Volume per atom and Grüneisen parameter across a set of crystals of the Cu3Au type

Here we look at 15 crystals of the Cu3Au type. For each one, the table gives the volume per atom and Grüneisen parameter, calculated with PET-OMAD-S using UPET 0.3.1.

\begin{tabular}{lrr}
\hline
crystal & volume per atom (Å³) & Grüneisen parameter at 300 K \\
\hline
SrCa3 & 43.14 & 1.140 \\
LaBi3 & 30.55 & 2.795 \\
LuIn3 & 23.22 & 1.669 \\
Ag3Pb & 19.31 & 2.599 \\
HfAl3 & 16.69 & 2.006 \\
YPd3 & 16.68 & 2.212 \\
Pt3Sn & 16.04 & 2.683 \\
AgPt3 & 15.25 & 2.300 \\
Pt3Ir & 14.76 & 2.128 \\
AgIr3 & 14.61 & 2.822 \\
CuMo3 & 14.27 & 2.180 \\
PtIr3 & 14.25 & 2.707 \\
CuIr3 & 13.57 & 2.712 \\
Ni3Pb & 13.23 & 1.996 \\
LiCu3 & 11.41 & 1.753 \\
\hline
\end{tabular}

Of all the crystals in the table, SrCa3 has the largest volume per atom, at 43.14 Å³, and LiCu3 has the smallest volume per atom, at 11.41 Å³. In this table, the Grüneisen parameter and the volume per atom do not seem to be related in any clear way. LaBi3 and AgIr3 have nearly the same Grüneisen parameter, 2.795 and 2.822, but their volume per atom differs clearly: 30.55 Å³ against 14.61 Å³.